### Table of work function, density of states near the Fermi level and mean nearest-neighbour distance for single layers that contain sulfur

For 12 single layers that contain sulfur, the table gives the work function, density of states near the Fermi level and mean nearest-neighbour distance as calculated with PBE+D3(BJ). The calculations were run in VASP.

\begin{tabular}{lrrr}
\hline
crystal & work function (eV) & DOS within 0.2 eV of the Fermi level (states/eV per atom) & mean nearest-neighbour distance (Å) \\
\hline
ZrMoS4 & 6.11 & 0.58 & 2.4503 \\
VSnS4 & 5.95 & 0.43 & 2.4142 \\
MoSnS4 & 5.85 & 0.35 & 2.4511 \\
TaWMoS6 & 5.73 & 0.36 & 2.4165 \\
TiWSe2S2 & 5.73 & 0.45 & 2.4520 \\
NbSnS4 & 5.65 & 0.46 & 2.4982 \\
NbMoSe2S2 & 5.63 & 0.46 & 2.4611 \\
TaSnS4 & 5.50 & 0.42 & 2.4931 \\
Ta2PdS6 & 5.46 & 0.16 & 2.4054 \\
WMoTe2S2 & 4.76 & 0.34 & 2.5312 \\
ReWS4 & 4.36 & 0.49 & 2.3952 \\
ReMoSe2S2 & 4.31 & 0.48 & 2.4307 \\
\hline
\end{tabular}

The highest density of states near the Fermi level in the table belongs to ZrMoS4 (0.58 states/eV per atom), and the lowest to Ta2PdS6 (0.16 states/eV per atom). The values in the table do not show any clear tendency linking the density of states near the Fermi level with the mean nearest-neighbour distance. The 3 crystals that contain tantalum have a mean density of states near the Fermi level of 0.31 states/eV per atom, against 0.45 states/eV per atom for the rest.